**Tabulated formation energy and volume per atom of crystals that contain sulfur**

Calculations with PBEsol, carried out in the unnamed plane-wave code, provide the formation energy and volume per atom of the 12 crystals that contain sulfur listed below. Unlike the other columns, the mean atomic mass derives from the chemical formula alone.

| crystal | structure | formation energy (eV/atom) | mean atomic mass (u) | volume per atom (Å³) |
|---|---|---|---|---|
| LiTi4CuS8 | F-43m | −1.3337 | 37 | 17.50 |
| GaCuS2 | P3m1 | −0.5241 | 49 | 18.48 |
| ZnS | P3m1 | −0.8296 | 49 | 19.21 |
| La2ZrFeS6 | Fm-3m | −1.4908 | 62 | 19.82 |
| La2TiAlS6 | P4/mmm | −1.5696 | 55 | 19.96 |
| ZnAg2GeSe2S2 | Fmm2 | −0.3120 | 72 | 22.48 |
| Mg2ZnSe2S | Cmc2_1 | −1.0853 | 51 | 23.62 |
| Sc2GeTe2S2 | Imm2 | −1.0449 | 69 | 24.00 |
| Ag2GeTeS2 | Imm2 | −0.1646 | 80 | 24.35 |
| GeS2 | Fdd2 | −0.3488 | 46 | 27.51 |
| Zn5PbTe5S | P3m1 | −0.3570 | 100 | 28.58 |
| Cs3La2LuS6 | C2/m | −1.8899 | 87 | 29.89 |

In general, crystals with a higher mean atomic mass also have a larger volume per atom, although the relation is not strict. This does not hold for La2ZrFeS6 and GeS2. The mean atomic mass is 62 u for La2ZrFeS6 and 46 u for GeS2, whereas the volume per atom is 19.82 Å³ for La2ZrFeS6 and 27.51 Å³ for GeS2, so that the volume per atom of La2ZrFeS6 is smaller. Separating the 3 crystals that contain tellurium from the rest gives mean volumes per atom of 25.64 Å³ and 22.05 Å³, respectively. The volume per atom ranges from 17.50 Å³ for LiTi4CuS8 to 29.89 Å³ for Cs3La2LuS6.